Calculated values of the mean nearest-neighbour distance, band gap and density for 12 crystals that contain zirconium are summarized below. The calculations used revPBE as implemented in ABINIT.

```
crystal	mean nearest-neighbour distance (Å)	band gap (eV)	density (g/cm³)
YZr3 (Cu3Au type)	3.303	0.00	5.91
ZrO2 (P4_2/nmc)	2.076	4.06	5.79
ZrHfO4 (P-4m2)	2.072	4.28	7.94
ScZr3 (Cu3Au type)	3.228	0.00	5.56
ZrO2 (fluorite)	2.227	3.30	6.02
ZrCo2Si6 (P-3m1)	2.352	0.00	4.68
CeZr3 (Cu3Au type)	3.287	0.00	6.84
PbZrO3 (cubic perovskite)	2.278	2.34	7.72
ZrHfSe4 (P-4m2)	2.698	0.36	6.60
ZrHfS4 (P-4m2)	2.552	0.92	5.23
ZrW2 (cubic Laves)	2.872	0.00	13.45
ZrMoH (Amm2)	2.038	0.00	7.66
```

For these crystals, knowing the density says little about the mean nearest-neighbour distance. Among these crystals, ZrW2 has the highest density, 13.45 g/cm³, and ZrCo2Si6 the lowest, 4.68 g/cm³. Band gaps calculated with revPBE are usually smaller than measured ones.